For 16 crystals of space group Pm I calculated the density and volume per atom with SevenNet-0+D3(BJ) in SevenNet 0.13.0. The results are in the table that follows. The column with the mean atomic mass comes from the formula alone.

| crystal | density (g/cm³) | volume per atom (Å³) | mean atomic mass (u) |
|---|---|---|---|
| Al2GaN3 | 4.26 | 10.78 | 27.6 |
| Hf2SiSnO8 | 7.75 | 11.27 | 52.6 |
| ZrHf2SiO8 | 7.30 | 11.45 | 50.4 |
| LaLuSc2O6 | 6.49 | 12.78 | 50.0 |
| LaLuY2O6 | 6.96 | 14.02 | 58.8 |
| TaNbO5 | 5.94 | 14.13 | 50.6 |
| K8SiSn3O12 | 3.67 | 16.77 | 37.0 |
| CsNaH2O2 | 2.94 | 17.91 | 31.7 |
| ZrTiS6 | 3.64 | 18.89 | 41.4 |
| W4Te3S5 | 8.75 | 20.21 | 106.5 |
| HfPtSe2S2 | 8.09 | 20.39 | 99.3 |
| HfSn3SeS7 | 5.20 | 22.29 | 69.8 |
| Sb8Se3S9 | 5.26 | 23.66 | 75.0 |
| CdHg5SeS5 | 7.08 | 26.49 | 112.9 |
| CdHg5Se6 | 7.46 | 29.47 | 132.4 |
| Bi4Te3Se3 | 8.19 | 29.50 | 145.6 |

Mean atomic mass and density broadly move together. Most crystals with a higher mean atomic mass also have a higher density. One exception is Sb8Se3S9: its mean atomic mass is higher than that of ZrHf2SiO8 (75.0 u against 50.4 u), yet its density is lower (5.26 g/cm³ against 7.30 g/cm³). Although the atoms of Sb8Se3S9 are heavier, it is less dense than ZrHf2SiO8 because they take up more room, 23.66 Å³ per atom against 11.45 Å³. A further counterexample is HfSn3SeS7 compared with LaLuSc2O6. The mean atomic mass of HfSn3SeS7 is higher (69.8 u vs. 50.0 u), while its density of 5.20 g/cm³ is lower than the 6.49 g/cm³ I computed for LaLuSc2O6. The atoms of HfSn3SeS7 are heavier than those of LaLuSc2O6, yet HfSn3SeS7 is less dense. Each atom takes up more room (22.29 Å³ against 12.78 Å³), and that explains it. I find the highest density for W4Te3S5, 8.75 g/cm³, and the lowest density for CsNaH2O2, 2.94 g/cm³.